Using FLEUR with LDA (VWN), we computed the band gap and effective electron mass of 10 crystals that contain oxygen. The table summarizes the results. Before these calculations, the crystal structures were relaxed with PBEsol.

| crystal | structure | band gap (eV) | electron mass (mₑ) |
|---|---|---|---|
| SnO2 | I4_1/amd | 1.43 | 0.213 |
| SrZrTeO2 | P4/mmm | 1.53 | 0.280 |
| TiSnPb2O6 | Fm-3m | 2.59 | 0.284 |
| GaBiO3 | P6_3/mmc | 1.34 | 0.298 |
| AlBiO3 | R3m | 2.45 | 0.301 |
| LiInO2 | R-3m | 2.32 | 0.328 |
| K2O | rutile | 0.57 | 0.346 |
| ZrGeO4 | Cmmm | 1.29 | 0.369 |
| TiO2 | I4_1/amd | 2.03 | 0.550 |
| LiScO2 | I4_1/amd | 3.82 | 0.674 |

For these crystals, knowing the effective electron mass says little about the band gap. In this set, the band gap is largest for LiScO2 (3.82 eV) and smallest for K2O (0.57 eV).